For 6 films that contain hafnium, the band gap, ionisation energy and electron affinity were computed at the rSCAN level with VASP 6.6.1. The table gives the results. All crystals entered the calculations in structures previously relaxed with r2SCAN.

```
crystal,crystal structure,film,band gap (eV),ionisation energy (eV),electron affinity (eV)
HfSnO4(100),Cmmm,6.7 Å,2.240,8.060,5.8
HfSiO4(010),Cmmm,16.4 Å,1.994,7.382,5.4
HfTiO4(010),P2_12_12,7.6 Å,2.912,6.846,3.9
HfO2(100),Pca2_1,5.2 Å,4.581,7.789,3.2
K4HfCS6(010),Imm2,5.7 Å,2.175,4.224,2.0
MgHf2O5(001),Cmcm,15.5 Å,4.173,5.715,1.5
```

The table shows a tendency for the ionisation energy to rise along with the electron affinity. HfSiO4(010) and HfO2(100) go against this tendency. HfSiO4(010) has the larger electron affinity (5.4 eV against 3.2 eV), yet its ionisation energy, 7.382 eV, is lower than that of HfO2(100), 7.789 eV. No crystal in the table exceeds the electron affinity of HfSnO4(100), and none falls below that of MgHf2O5(001).